Calculated minimum direct gaps of crystals that contain oxygen

This table gives the minimum direct gaps of 16 crystals that contain oxygen. The values come from BLYP calculations run in SIESTA. Before these calculations, all structures were relaxed with r2SCAN. The mean atomic mass follows directly from the formula of each crystal.

<table>
<tr><th>crystal</th><th>structure</th><th>mean atomic mass (u)</th><th>minimum direct gap (eV)</th></tr>
<tr><td>TiO2</td><td>Pbca</td><td>27</td><td>2.274</td></tr>
<tr><td>Si3SnO8</td><td>Cmmm</td><td>28</td><td>3.465</td></tr>
<tr><td>SrCaTi2O6</td><td>I-42m</td><td>32</td><td>2.242</td></tr>
<tr><td>Mg2Zn3O5</td><td>Imm2</td><td>32</td><td>1.901</td></tr>
<tr><td>Na2TaNbO6</td><td>Fm-3m</td><td>42</td><td>1.880</td></tr>
<tr><td>LuYSc2O6</td><td>R32</td><td>45</td><td>3.641</td></tr>
<tr><td>SrTi2PbO6</td><td>P-6m2</td><td>49</td><td>1.730</td></tr>
<tr><td>WO3</td><td>P-42_1m</td><td>58</td><td>1.102</td></tr>
<tr><td>Ta2O5</td><td>Cmmm</td><td>63</td><td>2.777</td></tr>
<tr><td>LaClO</td><td>P4/nmm</td><td>63</td><td>4.171</td></tr>
<tr><td>HfO2</td><td>P4_2/nmc</td><td>70</td><td>4.756</td></tr>
<tr><td>HfO2</td><td>rutile</td><td>70</td><td>3.930</td></tr>
<tr><td>SnPbO3</td><td>cubic perovskite</td><td>75</td><td>2.111</td></tr>
<tr><td>Ba2TaBiO6</td><td>Fm-3m</td><td>76</td><td>2.785</td></tr>
<tr><td>SrPt2PbO6</td><td>P-6m2</td><td>78</td><td>1.527</td></tr>
<tr><td>Au2O3</td><td>Fdd2</td><td>88</td><td>1.161</td></tr>
</table>

In this table, the minimum direct gap does not follow the mean atomic mass in any clear way. A mean minimum direct gap of 1.789 eV holds for the 3 crystals that contain lead. The remaining crystals give a mean of 2.776 eV.